## Density, bulk modulus and shear modulus for a set of crystals of space group Pm that contain nickel

We calculated the density, bulk modulus and shear modulus for 11 crystals of space group Pm that contain nickel and collected the results in the table below. The method was EAM, and the program was LAMMPS 22 Jul 2025.

```
crystal       density (g/cm³)  bulk modulus (GPa)  shear modulus (GPa)
Fe5Ni4Pt3                13.0                 181                45.72
FeCo2Ni5                  8.8                 171                72.51
FeCoNiPt                 13.0                 178                50.13
Fe3Ni5                    8.6                 150                59.66
FeCo2NiPd4               10.3                 179                54.28
Fe7Co4Ni3                 8.4                 141                44.65
Al2Co3Ni2Cu3              7.3                  97                41.76
CoNiPdPt                 13.5                 208                59.81
TaCo3Ni3Mo               10.8                 134                45.08
Co3Ni3Pd2                 9.7                 160                56.04
AlNi2Cu3                  7.6                  81                32.12
```

The density and the bulk modulus tended to move together. Crystals whose density was higher mostly had a bulk modulus that was higher. The trend did not hold for every pair. TaCo3Ni3Mo had the higher density (10.8 g/cm³ against 8.8 g/cm³), yet its bulk modulus (134 GPa) was lower than that of FeCo2Ni5 (171 GPa). The 3 crystals that contain platinum had a mean bulk modulus of 189 GPa. For the other crystals the mean was 139 GPa.